Calculations with PBEsol, performed in VASP, provide the degree of spin polarisation near the Fermi level, mean nearest-neighbour distance and density of states near the Fermi level of 11 crystals that contain nickel, which are shown in the table.

| crystal | degree of spin polarisation (%) | mean nearest-neighbour distance (Å) | DOS within 0.2 eV of the Fermi level (states/eV per atom) |
|---|---|---|---|
| La2MnNiS6 (Fm-3m) | 13 | 2.4335 | 0.34 |
| FeCoNi2 (Cmmm) | 60 | 2.4410 | 0.82 |
| MnFeNi2 (Pmmm) | 39 | 2.4582 | 1.26 |
| Mn2NiPt (Cmmm) | 31 | 2.6004 | 0.63 |
| FeNiPt2 (P2/m) | 60 | 2.6193 | 0.95 |
| FeNi3 (Pmmm) | 66 | 2.4464 | 1.02 |
| Ni6PdPt (P4/mmm) | 68 | 2.5402 | 1.61 |
| Fe4Ni3Pt (C2/m) | 40 | 2.4873 | 0.62 |
| Co2Ni2Pt3Ru (P4mm) | 34 | 2.5749 | 1.22 |
| Co2NiCu2 (Imm2) | 69 | 2.4293 | 1.07 |
| CoNiCu2 (P4mm) | 54 | 2.4426 | 0.71 |

No clear connection between the degree of spin polarisation near the Fermi level and the mean nearest-neighbour distance can be seen among these crystals. Of all the entries, Co2NiCu2 shows the smallest mean nearest-neighbour distance and FeNiPt2 the largest, with values of 2.4293 Å and 2.6193 Å respectively.